Listed below are 6 single layers. For each, the effective electron mass and band gap were obtained by calculation with TPSS in VASP 6.6.1. All calculations use structures relaxed beforehand with r2SCAN.

```
crystal,electron mass (mₑ),band gap (eV)
BiSbSe3,0.126,0.695
BiSbTe3,0.098,0.833
AlGa3In4Se2S6,0.244,2.102
BiSbS3,0.207,0.928
Ga2In2SeS3,0.218,2.018
Al3GaIn4Se2S6,0.329,2.227
```

With respect to the effective electron mass, the extremes are Al3GaIn4Se2S6 at 0.329 mₑ and BiSbTe3 at 0.098 mₑ. Crystals with a larger band gap tend to have a larger effective electron mass as well. Of BiSbTe3 and BiSbSe3, it is BiSbTe3 that has the larger band gap (0.833 eV, against 0.695 eV for BiSbSe3). Its effective electron mass, however, is smaller: 0.098 mₑ against 0.126 mₑ. Averaged over the 3 crystals that contain indium, the effective electron mass is 0.264 mₑ, compared with 0.144 mₑ for the others.